This table collects calculated density, band gap and lattice parameter a for 7 crystals of space group P2/c. All values come from AM05 calculations carried out in SIESTA.

| crystal | density (g/cm³) | band gap (eV) | a (Å) |
|---|---|---|---|
| BiSb | 8.205 | 0.00 | 4.65 |
| ZrTiO4 | 4.377 | 2.74 | 5.48 |
| HfTiO4 | 6.357 | 2.82 | 5.46 |
| MgWO4 | 6.760 | 3.21 | 4.72 |
| LuNbO4 | 7.840 | 3.23 | 5.05 |
| TaInO4 | 8.145 | 3.45 | 4.87 |
| YTaO4 | 7.604 | 3.98 | 5.10 |

At one end of the range stands ZrTiO4, with a lattice parameter a of 5.48 Å. At the other stands BiSb, with 4.65 Å. On the whole, the density is lower where the lattice parameter a is larger. The tendency does not hold for LuNbO4 and MgWO4. With a lattice parameter a of 5.05 Å, LuNbO4 exceeds MgWO4 (4.72 Å), while its density of 7.840 g/cm³ is higher than the 6.760 g/cm³ of MgWO4. ZrTiO4 and HfTiO4 have almost the same lattice parameter a (5.48 Å and 5.46 Å), but their densities differ clearly: 4.377 g/cm³ against 6.357 g/cm³.